# Calculated density and volume per atom for crystals of space group P2/m

For 10 crystals of space group P2/m, the density and volume per atom were calculated with LAK in VASP, and the results are collected below.

\begin{tabular}{lrr}
\hline
crystal & density (g/cm³) & volume per atom (Å³) \\
\hline
MnNiO2 & 5.895 & 10.26 \\
ZrHf2TiN4 & 9.956 & 11.51 \\
Cd4SiSnO8 & 7.015 & 12.25 \\
NiIrRu2 & 13.839 & 13.59 \\
PtIr3 & 20.842 & 15.37 \\
LaLuF6 & 5.664 & 15.68 \\
TiTaNb2Re4 & 14.689 & 16.38 \\
ZrTiSi2 & 4.871 & 16.64 \\
Al3Pt & 6.790 & 16.88 \\
Ta12AlAgPt2 & 15.525 & 18.02 \\
\hline
\end{tabular}

Among these crystals, MnNiO2 has the smallest volume per atom, 10.26 Å³, and Ta12AlAgPt2 the largest, 18.02 Å³. Knowing the density of one of these crystals tells us little about its volume per atom. Density follows directly from two quantities, the mean atomic mass and the volume per atom: it is the first divided by the second, and with u and Å³ as units the result times 1.6605 is the density in g/cm³.

The calculations treat all candidates alike, but they do not show whether each can be made, and some of these crystals are purely hypothetical.